Phosphorus-doped crystals that contain oxygen: calculated distance to the site's neighbours and change in volume per atom

The table contains 16 phosphorus-doped crystals that contain oxygen. For each crystal it shows the distance to the site's neighbours and change in volume per atom, calculated with SevenNet-0 in SevenNet 0.13.0.

| crystal | crystal structure | defect | mean distance to neighbours (Å) | change in volume (%) |
|---|---|---|---|---|
| Hf2TiVO8 | Pm | P-doped, cell of 24 atoms | 2.153 | -3.04 |
| CaMoO4 | I4_1/a | P-doped, cell of 24 atoms | 2.155 | 5.73 |
| Re2MoO9 | Cmmm | P-doped, cell of 24 atoms | 2.160 | 5.10 |
| IrO2 | P4_2/mnm | P-doped, cell of 24 atoms | 2.165 | 2.88 |
| Ga2O3 | C2/m | P-doped, cell of 30 atoms | 2.221 | 4.53 |
| BaRuO3 | P6_3/mmc | P-doped, cell of 30 atoms | 2.249 | 3.99 |
| SnSiO4 | Cmmm | P-doped, cell of 24 atoms | 2.255 | 13.09 |
| ZnCdO2 | P3m1 | P-doped, cell of 32 atoms | 2.315 | 3.40 |
| Mg7ZnO8 | P2/m | P-doped, cell of 32 atoms | 2.331 | 5.47 |
| TiO2 | I4_1/amd | P-doped, cell of 30 atoms | 2.336 | 3.36 |
| SnO2 | rutile | P-doped, +2% biaxial strain in the (001) plane, cell of 24 atoms | 2.372 | 2.68 |
| Ba2HfTaO6 | P4/mmm | P-doped, cell of 30 atoms | 2.402 | 5.84 |
| Mg2Zn3CdO6 | P3m1 | P-doped, cell of 36 atoms | 2.413 | 2.39 |
| Ba3Zr2O7 | I4/mmm | P-doped, cell of 24 atoms | 2.642 | 6.80 |
| BiSeO | I4/mmm | P-doped, cell of 30 atoms | 2.666 | 3.56 |
| Bi2SeO2 | I4/mmm | P-doped, cell of 25 atoms | 3.548 | -0.78 |

Knowing the distance to the site's neighbours of a crystal in this table does not tell us much about its change in volume per atom. P-doped SnSiO4 has the largest change in volume per atom, 13.09 %. P-doped Hf2TiVO8 has the smallest, -3.04 %.